For this entry we calculated the distance to the site's neighbours, substitution energy and maximum gap near the Fermi level of 11 point defects in crystals that contain aluminium, using PBE+D3(BJ) as implemented in VASP.

```
crystal         crystal structure                                                                 defect  mean distance to neighbours (Å)  substitution energy (eV)  max. gap near the Fermi level (eV)
Al4SeS3                      P3m1                                              P-doped, cell of 32 atoms                           2.2858                     1.938                                 0.6
Al4TeSeS2                    P3m1                                             Sn-doped, cell of 32 atoms                           2.7599                     1.632                                 0.3
Al3AsP2                      P3m1                                             Sb-doped, cell of 48 atoms                           2.5718                     1.442                                 1.3
Al8Se7S                      P3m1                                             Te-doped, cell of 64 atoms                           2.6202                     0.948                                 1.2
Al3InO6                        R3                                             Ge-doped, cell of 40 atoms                           1.9517                     5.825                                 3.2
Al2Cu2Bi2S3Cl8             P6_3/m                                             Sn-doped, cell of 34 atoms                           2.8240                     0.084                                 1.0
Al4TeSe2S                    P3m1  Si-doped, +0.75% biaxial strain in the (0001) plane, cell of 32 atoms                           2.4328                     1.757                                 0.3
MgAl2SiO6                   P-3m1                                             Ga-doped, cell of 40 atoms                           2.0012                     3.185                                 3.1
GaAlAs2                     P-4m2                                             Cd-doped, cell of 32 atoms                           2.5866                     1.458                                 0.9
Al3NO3                       R-3m                                              C-doped, cell of 28 atoms                           1.9605                     4.996                                 2.3
Al4Se3S                      P3m1     Pb-doped, +3% biaxial strain in the (0001) plane, cell of 32 atoms                           2.7603                     1.858                                 0.7
```

No crystal in the table has a substitution energy above that of Ge-doped Al3InO6 (5.825 eV) or below that of Sn-doped Al2Cu2Bi2S3Cl8 (0.084 eV). On the whole, the distance to the site's neighbours goes down as the substitution energy goes up. Expect some exceptions. An exception to watch for is Pb-doped Al4Se3S. Its substitution energy of 1.858 eV is above the 1.442 eV of Sb-doped Al3AsP2, and still its distance to the site's neighbours (2.7603 Å) is larger than that of Sb-doped Al3AsP2 (2.5718 Å). The 3 crystals that contain oxygen have a mean substitution energy of 4.669 eV. The others average 1.390 eV. We treat the defects as neutral, and the defect energies are given for exchange of atoms with the pure elements.